### Calculated band gap and effective hole mass for crystals of two elements

Below, the table shows the band gap and effective hole mass of 6 crystals of two elements, as we calculate them with PBE in VASP. We first relax all structures with r2SCAN and then carry out the calculations on them. Unlike the other columns, the mean atomic mass is not a calculated result but follows from the formula.

| crystal | structure | band gap (eV) | mean atomic mass (u) | hole mass (mₑ) |
|---|---|---|---|---|
| Si5Ge | Imm2 | 0.553 | 35.5 | 0.2 |
| Si5Sn | Imm2 | 0.321 | 43.2 | 0.2 |
| Y2O3 | P2_1/m | 2.830 | 45.2 | 1.2 |
| Si3Ge11 | Cm | 0.400 | 63.1 | 0.1 |
| MgTe2 | Pa-3 | 1.157 | 93.2 | 0.6 |
| CaTe2 | Pa-3 | 1.755 | 98.4 | 0.9 |

The effective hole mass and the band gap mostly rise together: a larger effective hole mass usually comes with a larger band gap. The trend breaks for Si5Sn and Si3Ge11. Although the effective hole mass of Si5Sn is larger (0.2 mₑ, compared with 0.1 mₑ for Si3Ge11), the band gap of Si5Sn is smaller (0.321 eV, compared with 0.400 eV). The mean effective hole mass is 0.2 mₑ for the 3 crystals that contain silicon, compared with 0.9 mₑ for the rest of the table. PBE usually gives band gaps that are smaller than the measured values.